Young's modulus and Debye temperature of crystals that contain molybdenum

Below are Young's modulus and Debye temperature of 18 crystals that contain molybdenum, calculated with PBE using VASP 6.6.1.

\begin{tabular}{lrrr}
\hline
crystal & structure & Young's modulus (GPa) & elastic Debye temperature (K) \\
\hline
Ta3Mo & Fm-3m & 175 & 265.88 \\
Cd3Mo & Cu3Au type & 120 & 275.71 \\
TiNbMo2 & Heusler & 117 & 295.67 \\
MoPbO3 & cubic perovskite & 133 & 331.82 \\
TiNbMo2 & C2/m & 152 & 338.88 \\
TiMo3 & Pm-3n & 179 & 365.20 \\
AlMo3 & Fm-3m & 175 & 370.59 \\
NbW2Mo & Pm & 301 & 374.59 \\
Nb2WMo2 & I4/mmm & 250 & 379.42 \\
NbMo & CsCl type & 216 & 383.85 \\
NiMo3 & Cu3Au type & 212 & 386.19 \\
WMo & Cmme & 348 & 401.25 \\
PtIrWMo & Pmm2 & 440 & 413.40 \\
Cr3Mo & Fm-3m & 301 & 533.43 \\
Nb3MoN4 & Pm-3m & 294 & 549.04 \\
HfMoN2 & P-6m2 & 450 & 592.28 \\
W2MoO9 & Cmmm & 270 & 593.89 \\
HfWMo2N4 & P2/m & 496 & 612.98 \\
\hline
\end{tabular}

- On the whole, Debye temperature follows Young's modulus: where the Young's modulus is higher, the Debye temperature tends to be higher.
- WMo and W2MoO9 go against this: WMo has the higher Young's modulus of the two (348 GPa against 270 GPa), yet its Debye temperature is lower, 401.25 K against 593.89 K.
- Of all entries, HfWMo2N4 has the highest Debye temperature (612.98 K) and Ta3Mo the lowest (265.88 K).